## On the formation energy and net spin moment per atom of crystals of space group P2/m that contain platinum

The table lists the formation energy and net spin moment per atom of 12 crystals of space group P2/m that contain platinum, calculated with PBEsol in GPAW. The calculations say nothing about whether each of these crystals can be made. Some of them have so far existed only on paper.

| crystal | formation energy (eV/atom) | net moment per atom (μB) |
|---|---|---|
| Fe3CoNiPt3 | -0.1211 | 1.49 |
| Co5Pt | 0.0129 | 1.43 |
| Fe3NiPt3Ir | -0.0822 | 1.31 |
| Co2PtRh | 0.2000 | 1.16 |
| Co4PdPt2Rh | 0.0356 | 1.11 |
| CoPt | -0.0356 | 1.09 |
| FeNiPt2 | -0.0976 | 1.08 |
| MnFePd3Pt3 | -0.1951 | 1.08 |
| Co4PdPt2Ru | 0.0828 | 1.03 |
| FeNiPtIr | -0.0275 | 1.02 |
| CoNiPt2 | -0.0187 | 0.79 |
| NiAu2Pt | 0.1129 | 0.05 |

The largest net spin moment per atom in the table belongs to Fe3CoNiPt3, the smallest net spin moment per atom to NiAu2Pt. The formation energy does not follow the net spin moment per atom in any recognisable way within this table. Although the net spin moment per atom of CoPt (1.09 μB) is close to that of MnFePd3Pt3 (1.08 μB), their formation energies differ clearly, at -0.0356 eV/atom and -0.1951 eV/atom.